We calculated the lattice parameter a and Fermi velocity of 15 crystals with the rock-salt structure with revTPSS in VASP. The results are collected in the table.

```
crystal,a (Å),mean Fermi velocity (×10⁵ m/s)
YO,4.796,8.740
CdO,4.730,2.273
TaC,4.454,9.856
LuS,5.348,9.447
CdTe,6.042,5.446
TaN,4.399,10.114
AlAs,5.250,7.418
SnP,5.536,13.856
InP,5.481,7.157
AlSb,5.691,8.952
LuTe,5.983,8.346
BAs,4.567,12.687
CuSe,5.066,8.422
TiN,4.239,7.253
TbO,4.817,1.827
```

The highest Fermi velocity belongs to SnP (13.856 ×10⁵ m/s). The lowest belongs to TbO (1.827 ×10⁵ m/s). A plot of the lattice parameter a against the Fermi velocity would show no clear trend for this set.